### Table of minimum optical phonon frequency and volume per atom for crystals of space group P4mm

The table lists the minimum optical phonon frequency and volume per atom of 9 crystals of space group P4mm, calculated with MACE-MPA-0 in MACE.

```
crystal      min. optical phonon at Γ (cm⁻¹)  volume per atom (Å³)
Ta3SbSe10                              -64.6                44.234
Ta3NbSe10                              -62.5                40.366
Sr2SnBiP2                               11.0                30.232
KTi2PC                                  93.2                21.505
Ti2HgC2                                -33.7                16.648
Sr2NbPbO6                              -41.0                16.194
TaAlCoRu                               132.3                13.992
FeCo2Ni2Pt3                             55.9                13.041
Al3CoNiRu                              123.4                12.463
```

The volume per atom is largest for Ta3SbSe10 (44.234 Å³) and smallest for Al3CoNiRu (12.463 Å³). There is a general tendency for the minimum optical phonon frequency to be lower where the volume per atom is larger. Sr2SnBiP2 and Sr2NbPbO6 run against this tendency. Although the volume per atom of Sr2SnBiP2 is larger, 30.232 Å³ as against 16.194 Å³, its minimum optical phonon frequency (11.0 cm⁻¹) is higher than that of Sr2NbPbO6 (-41.0 cm⁻¹). Where a phonon frequency in the table is negative, it is to be read as imaginary, and the structure is then not stable in this form.